**Density, density of states near the Fermi level and volume per atom for a set of crystals that contain rhenium**

The table lists density, density of states near the Fermi level and volume per atom for 7 crystals that contain rhenium. All values were calculated with rev-vdW-DF2 in VASP.

| crystal | structure | density (g/cm³) | DOS within 0.2 eV of the Fermi level (states/eV per atom) | volume per atom (Å³) |
|---|---|---|---|---|
| ReSnS4 | P-6m2 | 5.96 | 0.384 | 20.1 |
| ReSeS | R3m | 8.79 | 0.760 | 18.7 |
| TaReTeSe3 | P3m1 | 9.02 | 0.855 | 22.4 |
| ReWTe2S2 | P-6m2 | 8.82 | 0.323 | 21.6 |
| VReSe4 | P-6m2 | 7.71 | 0.763 | 19.8 |
| TiReSe4 | P-6m2 | 7.22 | 0.723 | 21.1 |
| TaReTe4 | P-6m2 | 9.31 | 0.811 | 26.1 |

The largest volume per atom belongs to TaReTe4. The smallest belongs to ReSeS. Crystals with a higher density mostly have a larger volume per atom as well. ReSeS and ReSnS4 go against the tendency. The density is higher for ReSeS, at 8.79 g/cm³ against 5.96 g/cm³. Its volume per atom is still smaller, at 18.7 Å³ against 20.1 Å³. The density follows from mean atomic mass over volume per atom. For mass in u and volume in Å³, the factor 1.6605 converts the result to g/cm³. The 3 crystals that contain tellurium have a mean volume per atom of 23.4 Å³. The others average 19.9 Å³.